**The elastic constant C33, bulk modulus, volume per atom and density of crystals of four elements**

I used UPET with PET-OMat-S to calculate the elastic constant C33, bulk modulus, volume per atom and density for 9 crystals of four elements. The table gives the values I obtained.

```
crystal,structure,C33 (GPa),bulk modulus (GPa),volume per atom (Å³),density (g/cm³)
TaVCN,P3m1,734,314,10.120,10.580
ZrHf2CN2,P-3m1,406,240,12.126,11.143
MnFe4Ni3Pd2,P4mm,257,175,12.345,8.975
TiNbAl2Co4,P-4m2,249,176,12.929,6.911
Y2MnFeO6,P-6m2,231,156,12.915,4.945
Zr3Ti3SiGe2,P-62m,178,126,18.056,6.035
CoCu4Ag2Rh,P4/nmm,144,134,13.573,9.661
GdYPt2Pb2,R3m,94,79,25.924,11.217
MgHgTeSe,P4/mmm,74,51,25.744,6.958
```

When I compared the bulk modulus with the elastic constant C33, a higher bulk modulus was most of the time linked to a higher elastic constant C33. For TiNbAl2Co4 and MnFe4Ni3Pd2, the relation is reversed. The bulk modulus of TiNbAl2Co4 is higher (176 GPa against 175 GPa), but its elastic constant C33 is lower (249 GPa against 257 GPa). I found the highest elastic constant C33 for TaVCN, at 734 GPa, while the lowest belongs to MgHgTeSe, at 74 GPa.